### Results for crystals that contain beryllium: mean nearest-neighbour distance and band gap

Calculations with HSE06, performed in VASP 6.6.1, provide the mean nearest-neighbour distance and band gap of the 8 crystals that contain beryllium tabulated below.

| crystal | mean nearest-neighbour distance (Å) | band gap (eV) |
|---|---|---|
| BeTe (NiAs type) | 2.669 | 0.0 |
| BeCu2GeTe3Se (P1) | 2.393 | 0.9 |
| Mn3BeSe4 (P-43m) | 2.386 | 2.2 |
| Be4SO3 (P-43m) | 1.747 | 4.0 |
| Be2SiSnSb2As2 (P1) | 2.366 | 0.7 |
| Be2SiGeAs4 (I-4) | 2.284 | 1.3 |
| BeAg2SiS4 (P1) | 2.194 | 2.9 |
| Be4S3O (P-43m) | 1.876 | 3.5 |

The band gap ranges from 0.0 eV for BeTe to 4.0 eV for Be4SO3. The data suggest an inverse link between mean nearest-neighbour distance and band gap, in the sense that a smaller band gap is mostly found together with a larger mean nearest-neighbour distance. A counterexample is provided by BeCu2GeTe3Se and Be2SiSnSb2As2. The former has the larger mean nearest-neighbour distance, 2.393 Å as opposed to 2.366 Å, but the larger band gap, 0.9 eV as opposed to 0.7 eV. The 3 crystals that contain sulfur have a mean band gap of 3.5 eV, compared with 1.0 eV for the remaining ones.